The table below lists the volume per atom and formation energy of 8 crystals that contain bismuth, calculated with HSE06 in VASP. Values of the mean atomic mass come from the chemical formula alone and are not outputs of the calculations.

| crystal | mean atomic mass (u) | volume per atom (Å³) | formation energy (eV/atom) |
|---|---|---|---|
| In2BiSb (P-4m2) | 140.09 | 36.7 | -0.1431 |
| Ge2Bi2Te5 (Cm) | 133.47 | 33.0 | -0.1089 |
| Ba4BiPSe (I4mm) | 124.03 | 43.9 | -1.1783 |
| Ge2Bi2Se5 (Cm) | 106.45 | 28.0 | -0.2561 |
| TaBiO4 (I4_1/amd) | 75.65 | 15.7 | -2.1294 |
| Ba2RuBiO6 (Fm-3m) | 68.07 | 15.1 | -1.8944 |
| NaFeBi2O6 (R3) | 59.28 | 13.5 | -1.2735 |
| Al2GaBiO6 (R3) | 42.87 | 10.1 | -2.2440 |

In most cases, a crystal with a higher mean atomic mass than another also has the higher formation energy of the two. The tendency does not hold for TaBiO4 and NaFeBi2O6: TaBiO4 has the higher mean atomic mass of the two, 75.65 u against 59.28 u, but its formation energy, -2.1294 eV/atom, is lower than that of NaFeBi2O6, -1.2735 eV/atom. Taken as a group, the 4 crystals that contain oxygen average -1.8853 eV/atom in formation energy. The others average -0.4216 eV/atom.